For 11 crystals that contain hydrogen, we calculated the band gaps with r2SCAN in VASP, and the results are gathered in the table below. The mean atomic mass follows from the formula and does not depend on the calculations.

\begin{tabular}{lrrr}
\hline
crystal & structure & mean atomic mass (u) & band gap (eV) \\
\hline
KB3H8 & Cmcm & 6.63 & 6.2 \\
AlH3 & Fd-3m & 7.50 & 3.9 \\
H7ClO3 & Cc & 8.23 & 5.9 \\
NaH & CsCl type & 12.00 & 1.6 \\
TiH2 & Pn-3m & 16.63 & 0.0 \\
Al5HO8 & P6\_3mc & 18.85 & 6.0 \\
ZrH2 & fluorite & 31.08 & 0.0 \\
BaH2 & P6\_3/mmc & 46.45 & 2.2 \\
Rb3H & P-3m1 & 64.35 & 0.0 \\
Nb3Au2H & I-4m2 & 112.28 & 0.0 \\
Hg8H & R-3m & 178.41 & 0.0 \\
\hline
\end{tabular}

- Crystals with a higher mean atomic mass mostly have a smaller band gap, although this is a tendency rather than a strict rule.
- Not every pair follows this. Although BaH2 has a higher mean atomic mass than TiH2 (46.45 u against 16.63 u), its band gap is larger (2.2 eV against 0.0 eV).
- We see the same kind of departure when comparing Al5HO8 with AlH3. Here Al5HO8 has the higher mean atomic mass, 18.85 u as opposed to 7.50 u, and yet its band gap (6.0 eV) is larger than that of AlH3 (3.9 eV).